This memo collects calculated band gap, effective hole mass and effective electron mass for 11 crystals of space group C2. The calculations were run with mBJ in VASP 6.6.1. All calculations used structures that had been relaxed beforehand with r2SCAN.

```
crystal      band gap (eV)  hole mass (mₑ)  electron mass (mₑ)
Ga3InHg2Se8            1.8           0.415                0.19
Cu2B2SeS3              2.1           0.848                0.46
Li3Cu5O4               1.6           1.438                1.78
Ta2Pb3O8               4.1           1.570                0.88
AlInHgTe2S2            1.6           0.469                0.23
Y3Sc3Ta2O14            4.7           2.224                1.44
Mg3Zn3In4N8            0.9           0.516                0.15
Al2Cu2TeS3             1.9           0.814                0.32
Li4GeCO6               6.7           2.708                2.28
WSnO5                  3.4           4.342                1.69
CdSi2SnO7              4.8           1.918                0.46
```

At the upper end of the band gap values is Li4GeCO6, with 6.7 eV. At the lower end is Mg3Zn3In4N8, with 0.9 eV. In most cases, a larger band gap goes together with a larger effective hole mass. One exception: CdSi2SnO7 has a larger band gap than WSnO5 (4.8 eV against 3.4 eV), while the effective hole mass of CdSi2SnO7 is smaller (1.918 mₑ against 4.342 mₑ). The same departure from the tendency is seen for Ga3InHg2Se8 relative to Mg3Zn3In4N8. Ga3InHg2Se8 has a larger band gap, 1.8 eV as opposed to 0.9 eV. Its effective hole mass is nevertheless smaller, at 0.415 mₑ compared with 0.516 mₑ for Mg3Zn3In4N8. Splitting the table by whether the crystals contain oxygen gives 6 crystals with a mean band gap of 4.2 eV, and a mean of 1.7 eV for the rest. Whether all of these crystals can be made is not something these calculations can tell. Some of them are known only on paper.